### Crystals that contain zinc and their calculated density, band gap, formation energy and mean nearest-neighbour distance

For 9 crystals that contain zinc, the following table gives the density, band gap, formation energy and mean nearest-neighbour distance as calculated with PBE in GPAW 26.7.0.

| crystal | structure | density (g/cm³) | band gap (eV) | formation energy (eV/atom) | mean nearest-neighbour distance (Å) |
|---|---|---|---|---|---|
| Mg3Zn2CdSe3S3 | Cm | 3.71 | 1.66 | -0.9964 | 2.463 |
| MgZn5S6 | P3m1 | 3.65 | 2.11 | -0.9186 | 2.363 |
| Li2ZnSnS4 | I-42m | 3.12 | 1.74 | -0.9073 | 2.396 |
| ZnHgO2 | P3m1 | 8.27 | 0.00 | -0.7572 | 2.071 |
| Zn2SeS | R3m | 4.60 | 1.36 | -0.7556 | 2.389 |
| ZnCd3Te4 | Cm | 5.55 | 0.67 | -0.4508 | 2.774 |
| ZnSnAs2 | R3m | 5.29 | 0.00 | -0.1571 | 2.539 |
| ZnCdSb4 | F222 | 6.07 | 0.00 | 0.0037 | 2.794 |
| Hf3Zn | Pmm2 | 12.04 | 0.00 | 0.0292 | 3.018 |

Hf3Zn has the largest mean nearest-neighbour distance in the table, 3.018 Å, and ZnHgO2 has the smallest, 2.071 Å. In most cases, a crystal with a higher formation energy also has a larger mean nearest-neighbour distance. An exception is ZnHgO2: its formation energy of -0.7572 eV/atom is higher than that of Mg3Zn2CdSe3S3 (-0.9964 eV/atom), while its mean nearest-neighbour distance of 2.071 Å is smaller than that of Mg3Zn2CdSe3S3 (2.463 Å). Measured band gaps are usually larger than those that PBE gives.